### Calculated effective hole mass and band gap of crystals that contain lanthanum

Below are 10 crystals that contain lanthanum with their effective hole mass and band gap. Every value comes from an r2SCAN+rVV10 calculation in VASP. The crystal structures had been relaxed with PBE before these calculations.

```
crystal    structure  hole mass (mₑ)  band gap (eV)
LaYCr2O6          R3           4.029           2.42
NaCaLaI6        P312           0.887           3.33
LaScAl2O6      I-42m           1.074           3.46
LaYAl2O6      P4/mmm           0.838           3.61
LaScSb2O6        R3m           2.579           3.67
NaCaLaBr6       P312           1.259           4.20
LaLuAl2O6      I-42m           1.134           4.32
NaLaW2O8         I-4           2.507           4.46
LaY2ScO6          R3           1.673           4.71
NaCaLaCl6       P312           1.701           5.02
```

Knowing the band gap of a crystal here says little about its effective hole mass. LaYAl2O6 and LaScSb2O6 have nearly the same band gap, 3.61 eV and 3.67 eV, but clearly different effective hole masses: 0.838 mₑ and 2.579 mₑ. The largest band gap belongs to NaCaLaCl6 (5.02 eV), the smallest band gap to LaYCr2O6 (2.42 eV).